# Sodium-doped crystals: maximum gap near the Fermi level, distance to the site's neighbours and change in volume per atom

Table 1 lists the maximum gap near the Fermi level, distance to the site's neighbours and change in volume per atom of 9 sodium-doped crystals, calculated at the r2SCAN level with VASP 6.6.1.

| crystal | crystal structure | defect | max. gap near the Fermi level (eV) | mean distance to neighbours (Å) | change in volume (%) |
|---|---|---|---|---|---|
| MgTe | wurtzite | Na-doped, cell of 36 atoms | 3.0 | 3.014 | 1.22 |
| K2CaC2O6 | R-3m | Na-doped, cell of 44 atoms | 5.0 | 2.901 | -0.73 |
| KMgF3 | cubic perovskite | Na-doped, cell of 35 atoms | 8.1 | 2.768 | -1.00 |
| MgZnCd2Se4 | Amm2 | Na-doped, cell of 32 atoms | 1.5 | 2.720 | 1.13 |
| KH | rock salt | Na-doped, cell of 32 atoms | 3.6 | 2.654 | -2.44 |
| LiTaS2 | P6_3/mmc | Na-doped, cell of 32 atoms | 0.9 | 2.637 | 1.90 |
| Cu2ZnSnS4 | I-4 | Na-doped, cell of 32 atoms | 0.6 | 2.575 | 1.88 |
| KHF2 | I4/mcm | Na-doped, cell of 32 atoms | 8.0 | 2.536 | -3.46 |
| MgO | rock salt | Na-doped, cell of 32 atoms | 5.7 | 2.210 | 1.60 |

With few exceptions, the change in volume per atom is smaller where the maximum gap near the Fermi level is larger. Exceptions do occur. Na-doped MgO has a larger maximum gap near the Fermi level than Na-doped MgZnCd2Se4 (5.7 eV against 1.5 eV), yet its change in volume per atom is larger (1.60 % against 1.13 %).